Crystals of space group P2_1/c that contain oxygen: density and volume per atom

Using CHGNet 0.3.0 in the chgnet package, we calculated the density and volume per atom of 11 crystals of space group P2_1/c that contain oxygen, and the results are listed below. Unlike the other columns, the mean atomic mass comes straight from the formula rather than from the calculations.

```json
[
  {"crystal": "HfO2", "density (g/cm³)": 9.9, "mean atomic mass (u)": 70.16, "volume per atom (Å³)": 11.71},
  {"crystal": "ZrO2", "density (g/cm³)": 5.6, "mean atomic mass (u)": 41.07, "volume per atom (Å³)": 12.25},
  {"crystal": "TaNO", "density (g/cm³)": 10.7, "mean atomic mass (u)": 70.32, "volume per atom (Å³)": 10.95},
  {"crystal": "Na2Zn2O3", "density (g/cm³)": 4.0, "mean atomic mass (u)": 32.11, "volume per atom (Å³)": 13.36},
  {"crystal": "La2NiSnO6", "density (g/cm³)": 6.9, "mean atomic mass (u)": 55.12, "volume per atom (Å³)": 13.30},
  {"crystal": "TiO2", "density (g/cm³)": 4.3, "mean atomic mass (u)": 26.62, "volume per atom (Å³)": 10.21},
  {"crystal": "La2MgTiO6", "density (g/cm³)": 5.9, "mean atomic mass (u)": 44.60, "volume per atom (Å³)": 12.51},
  {"crystal": "LiMoP2O8", "density (g/cm³)": 3.2, "mean atomic mass (u)": 24.40, "volume per atom (Å³)": 12.66},
  {"crystal": "Ca2VSbO6", "density (g/cm³)": 4.7, "mean atomic mass (u)": 34.89, "volume per atom (Å³)": 12.21},
  {"crystal": "ZrHfO4", "density (g/cm³)": 7.1, "mean atomic mass (u)": 55.62, "volume per atom (Å³)": 13.02},
  {"crystal": "Na2Be2O3", "density (g/cm³)": 2.9, "mean atomic mass (u)": 16.00, "volume per atom (Å³)": 9.21}
]
```

At the top end of the volume per atom range sits Na2Zn2O3 with 13.36 Å³, and at the bottom end sits Na2Be2O3 with 9.21 Å³. There is no obvious link between mean atomic mass and volume per atom among these crystals. With one element replaced by its heavier group neighbour at each step, the volume per atom follows no single trend: TiO2 10.21 Å³, ZrO2 12.25 Å³, HfO2 11.71 Å³.